Calculations with Quantum ESPRESSO 7.5 at the PBE level furnish the density, minimum direct gap and mean nearest-neighbour distance of the 10 crystals of space group C222 collected in the following table.

```
crystal,density (g/cm³),minimum direct gap (eV),mean nearest-neighbour distance (Å)
Sn2CO6,3.808,1.6,1.640
Zn3SeS2,4.899,1.0,2.417
ZrSi2O6,2.576,5.3,1.667
Al4Ga2As4PN,4.032,0.3,2.260
ZrHf3O8,7.318,4.3,2.068
ZrHf2TiS8,4.486,0.2,2.477
ZrSi3O8,4.128,4.6,1.816
ZrTi3O8,4.050,2.3,1.955
ZrHfTi2O8,5.229,2.2,1.998
HfTi2O6,3.146,3.8,1.834
```

The mean nearest-neighbour distance and the minimum direct gap broadly move in opposite directions: where the one is larger, the other is usually smaller. Compare ZrHf3O8 with Sn2CO6. With 2.068 Å against 1.640 Å, ZrHf3O8 has a larger mean nearest-neighbour distance, yet its minimum direct gap of 4.3 eV is larger than the 1.6 eV of Sn2CO6.